### Point defects in crystals that contain sulfur: gap between filled and empty levels, defect formation energy and outward shift of the neighbours

All values in this table were calculated with r2SCAN, using the unnamed code. It covers the gap between filled and empty levels, defect formation energy and outward shift of the neighbours of 9 point defects in crystals that contain sulfur.

| crystal | crystal structure | defect | gap between filled and empty levels (eV) | defect formation energy (eV) | mean outward shift of neighbours (Å) |
|---|---|---|---|---|---|
| LaSc2S4I | P4/mmm | S vacancy, cell of 31 atoms | 0.000 | 3.434 | 0.2 |
| PbSb2S3O3 | Cm | Pb-on-Sb antisite, cell of 27 atoms | 0.000 | 2.203 | 0.2 |
| CrCuS2 | R3m | S-on-Cu antisite, cell of 28 atoms | 0.000 | 2.249 | 0.2 |
| Cd4SeS3 | P3m1 | Se-on-S antisite (site 1 of 3), cell of 32 atoms | 1.287 | 0.152 | 0.1 |
| SiS2 | I-42d | Si-on-S antisite, cell of 24 atoms | 0.784 | 2.716 | 0.0 |
| ScZrAgS4 | Imma | Ag vacancy, cell of 27 atoms | 0.000 | 1.308 | 0.0 |
| MgCdSeS | Pmm2 | Mg-on-Cd antisite, cell of 32 atoms | 2.275 | -1.537 | -0.1 |
| MgCdS2 | P3m1 | S vacancy (next to 1 Cd and 3 Mg), cell of 35 atoms | 2.296 | 4.040 | -0.2 |
| KAuS | Cmcm | S vacancy, cell of 23 atoms | 2.482 | 2.471 | -0.2 |

Crystals with a larger gap between filled and empty levels generally had a smaller outward shift of the neighbours. The trend did not hold for the Se-on-S antisite in Cd4SeS3 compared with the Ag vacancy in ScZrAgS4. Although the Se-on-S antisite in Cd4SeS3 had the larger gap between filled and empty levels (1.287 eV versus 0.000 eV), its outward shift of the neighbours (0.1 Å) was larger than that of the Ag vacancy in ScZrAgS4 (0.0 Å). Of the entries, 3 contain cadmium. Their mean gap between filled and empty levels was 1.953 eV, against 0.544 eV for the others.

Only neutral defects were considered. The energies given assumed that atoms were exchanged with the pure elements.